For 14 crystals that contain germanium I computed Poisson's ratio and longitudinal speed of sound at the rigid-ion Morse level in LAMMPS. The table gives the values.

| crystal | structure | Poisson's ratio | longitudinal speed of sound (km/s) |
|---|---|---|---|
| Ba4SiGe3O12 | P1 | 0.281 | 3.52 |
| Ba6SiGeO10 | I-42m | 0.258 | 4.34 |
| Ti2GeO6 | C2 | 0.346 | 5.49 |
| BaGeO3 | R-3m | 0.276 | 5.87 |
| Sr4GeSnO8 | C2/m | 0.289 | 5.96 |
| Zr2GeO6 | C222 | 0.456 | 5.97 |
| MgZnGeO4 | I2_12_12_1 | 0.361 | 6.08 |
| ZrGe2SnO8 | C222 | 0.327 | 7.53 |
| Li8SiGeO8 | Amm2 | 0.335 | 7.89 |
| GeSnO4 | Cmmm | 0.267 | 8.04 |
| SiGe2SnO8 | P2/m | 0.288 | 8.68 |
| SiGe2SnO8 | P-1 | 0.274 | 8.79 |
| Zr3GeO8 | P2/m | 0.305 | 8.81 |
| ZrGeO4 | Cmmm | 0.288 | 8.93 |

I see no clear relation between the Poisson's ratio and the longitudinal speed of sound in this table.